The table below gives the band gaps of 6 crystals of space group R-3m that contain sulfur, calculated with rSCAN in GPAW. Before these calculations, the structures had been relaxed with r2SCAN, which is not the method used for the values here. One column is not a result of the calculations at all: the mean atomic mass is given by the formula.

\begin{tabular}{lrr}
\hline
crystal & band gap (eV) & mean atomic mass (u) \\
\hline
Pb2SeS & 0.6 & 131 \\
NaScS2 & 2.0 & 33 \\
KScS2 & 2.1 & 37 \\
Ge2SeS & 0.0 & 64 \\
Sn2SeS & 0.0 & 87 \\
ScInS2 & 0.6 & 56 \\
\hline
\end{tabular}

If we split the table, the 3 crystals that contain selenium average 0.2 eV in band gap, and the rest average 1.6 eV. In most cases, going to a crystal with a larger band gap brings a lower mean atomic mass. A counterexample is Pb2SeS, which has a larger band gap than Ge2SeS (0.6 eV against 0.0 eV) and still a mean atomic mass that is higher (131 u against 64 u).